Crystals of four elements, with calculated mean nearest-neighbour distance and minimum optical phonon frequency

Calculations with PET-OMat-S+D3(BJ) in UPET gave the mean nearest-neighbour distance and minimum optical phonon frequency shown here. The table contains 17 crystals of four elements.

```
crystal       structure  mean nearest-neighbour distance (Å)  min. optical phonon at Γ (cm⁻¹)
LaNbN2Cl2           R3m                                2.329                              104
LuY2Ni3Sb3         P3m1                                2.684                               83
NaLaMg4As4         P2/m                                2.716                               81
TiWBi2O8             C2                                1.963                               77
Ga2CdSiAs4        I-42m                                2.423                               47
ZnPbNCl            P3m1                                2.127                               46
Sc2BiSbTe6           Pm                                2.923                               45
MgGaSe2I           P2/m                                2.625                               44
BiSbTe2S           C2/m                                2.950                               41
Al3Ga5Sb6As2         Pm                                2.571                               35
GaIn2Sb2As         P3m1                                2.661                               30
Ga3InSe2S2         P3m1                                2.460                               21
P2TeSeS            C2/m                                2.307                               18
Cs2CaZnBr6        Fm-3m                                2.901                               16
Ga2AgSbS5          P3m1                                2.393                               11
Cs2BiAsO4            C2                                2.222                              -82
Cs2BiPO4             C2                                2.142                             -281
```

The minimum optical phonon frequency varies without a clear pattern when the crystals are compared by mean nearest-neighbour distance. The mean nearest-neighbour distance is almost equal for ZnPbNCl (2.127 Å) and Cs2BiPO4 (2.142 Å). The minimum optical phonon frequency is 46 cm⁻¹ for ZnPbNCl and -281 cm⁻¹ for Cs2BiPO4.

A structure with an imaginary phonon frequency is not stable in that form. In the table, such frequencies appear with a negative sign.